Below are 13 films with (110) faces that contain oxygen with their mean nearest-neighbour distance and surface energy. I computed every value in SevenNet at the SevenNet-l3i5 level.

| crystal | crystal structure | film | mean nearest-neighbour distance (Å) | surface energy (J/m²) |
|---|---|---|---|---|
| NiO(110) | rock salt | 7.4 Å | 2.038 | 2.038 |
| MgO(110) | rock salt | 6.0 Å | 2.020 | 1.999 |
| Mg4ZnO5(110) | I4/m | 4.7 Å | 2.020 | 1.598 |
| LiInO2(110) | I4_1/amd | 4.6 Å | 2.050 | 1.443 |
| CdO(110) | rock salt | 20.3 Å | 2.346 | 1.136 |
| SiO2(110) | rutile | 5.9 Å | 1.711 | 0.877 |
| Li2GeO3(110) | Cmc2_1 | 9.5 Å | 1.801 | 0.866 |
| In2Si2O7(110) | C2/m | 5.2 Å | 1.737 | 0.836 |
| LaO(110) | rock salt | 7.2 Å | 2.487 | 0.822 |
| Mg3ZnO4(110) | P4/mmm | 4.2 Å | 2.127 | 0.783 |
| YAsO4(110) | I4_1/amd | 5.0 Å | 1.816 | 0.763 |
| TiO2(110) | P4_2/mnm | 12.9 Å | 1.877 | 0.353 |
| Pb2ClOF(110) | Cmme | 8.0 Å | 2.408 | 0.331 |

The mean nearest-neighbour distance is largest for LaO(110), at 2.487 Å, and smallest for SiO2(110), at 1.711 Å. Across this table, the mean nearest-neighbour distance shows no clear dependence on the surface energy. The surface energy hardly differs between In2Si2O7(110) and LaO(110), at 0.836 J/m² and 0.822 J/m², yet the mean nearest-neighbour distance is 1.737 Å for In2Si2O7(110) and 2.487 Å for LaO(110).